**Films that contain iron: mean nearest-neighbour distance and surface energy**

The table lists 16 films that contain iron with their mean nearest-neighbour distance and surface energy. I calculated all values with EAM in LAMMPS.

| crystal | crystal structure | film | mean nearest-neighbour distance (Å) | surface energy (J/m²) |
|---|---|---|---|---|
| Fe3CoNiPt(11-20) | P3m1 | 6.0 Å | 2.416 | 2.12 |
| Fe2NiPt(110) | Pmmm | 4.2 Å | 2.501 | 2.13 |
| FeCoPt2(110) | Pmmm | 6.5 Å | 2.550 | 2.45 |
| FeCo(11-20) | R-3m | 6.2 Å | 2.465 | 2.02 |
| FeCo2Pt(010) | C2/m | 3.9 Å | 2.476 | 2.63 |
| AlFe2Co3(110) | P4/mmm | 6.1 Å | 2.438 | 1.70 |
| Fe2CoNi2(110) | I4/mmm | 5.2 Å | 2.488 | 1.79 |
| FeCo3(111) | Cu3Au type | 4.0 Å | 2.468 | 1.82 |
| Fe2Co5(100) | C2/m | 8.1 Å | 2.492 | 1.98 |
| FeCoNi(100) | Imm2 | 5.0 Å | 2.452 | 2.02 |
| Fe4Co(001) | I4/mmm | 21.1 Å | 2.464 | 1.66 |
| Fe2Ni3(100) | C2/m | 7.2 Å | 2.433 | 1.74 |
| FeNi4Pd2(100) | C2/m | 4.2 Å | 2.497 | 1.85 |
| FePd3(111) | Cu3Au type | 9.0 Å | 2.666 | 1.57 |
| Fe4Ni(110) | I4/m | 4.5 Å | 2.441 | 1.78 |
| Fe2Ni(0001) | P-3m1 | 12.3 Å | 2.425 | 1.89 |

There is no evident trend connecting the mean nearest-neighbour distance with the surface energy in these data. I find the largest mean nearest-neighbour distance for FePd3(111) (2.666 Å) and the smallest for Fe3CoNiPt(11-20) (2.416 Å). With mean nearest-neighbour distances of 2.476 Å and 2.468 Å, FeCo2Pt(010) and FeCo3(111) are almost alike. Their surface energies, 2.63 J/m² and 1.82 J/m², are not.